The table below gives the distance to the site's neighbours and change in volume per atom for 17 zinc-doped crystals, all of them calculated with LDA in CP2K.

| crystal | crystal structure | defect | mean distance to neighbours (Å) | change in volume (%) |
|---|---|---|---|---|
| Al2BAsP2 | I-4m2 | Zn-doped, cell of 30 atoms | 2.4173 | 2.7 |
| CdSiP2 | I-42d | Zn-doped, cell of 32 atoms | 2.3145 | 0.7 |
| Al2SbAs | R3m | Zn-doped, +1.5% biaxial strain in the (0001) plane, cell of 28 atoms | 2.5382 | 0.1 |
| Al2Ni | CdI2 type | Zn-doped, cell of 27 atoms | 2.4864 | −0.3 |
| Al2Ga3As2P3 | R3m | Zn-doped, cell of 30 atoms | 2.3879 | −0.3 |
| NaAlSi | P4/nmm | Zn-doped, cell of 24 atoms | 2.5489 | −0.4 |
| AlGa2As2N | I-4m2 | Zn-doped, cell of 30 atoms | 2.1440 | −0.5 |
| AlGaInP3 | P3m1 | Zn-doped, cell of 36 atoms | 2.3481 | −0.5 |
| Ga3Sb2As | P3m1 | Zn-doped, cell of 24 atoms | 2.5060 | −0.8 |
| Al3BiSbAs | P3m1 | Zn-doped, cell of 24 atoms | 2.5370 | −0.8 |
| MgAg2SnTe4 | I-42m | Zn-doped, cell of 40 atoms | 2.6537 | −1.0 |
| GaIn2SbAs2 | P3m1 | Zn-doped, cell of 24 atoms | 2.4860 | −1.1 |
| Ga2TeSe | P-6m2 | Zn-doped, cell of 32 atoms | 2.5322 | −1.2 |
| CdHg2Te3 | Imm2 | Zn-doped, cell of 30 atoms | 2.6323 | −1.4 |
| Cu2HgGeS4 | I-42m | Zn-doped, cell of 32 atoms | 2.3530 | −1.7 |
| AlInSbAs | P3m1 | Zn-doped, cell of 36 atoms | 2.4778 | −2.1 |
| GaInN2 | R3m | Zn-doped, cell of 28 atoms | 1.9895 | −2.3 |

- The distances to the site's neighbours and changes in volume per atom in the table do not vary together in any evident manner.
- I find the largest change in volume per atom for Zn-doped Al2BAsP2 (2.7 %) and the smallest change in volume per atom for Zn-doped GaInN2 (−2.3 %).
- The mean change in volume per atom is 0.7 % among the 4 crystals that contain phosphorus and −1.0 % among those that do not.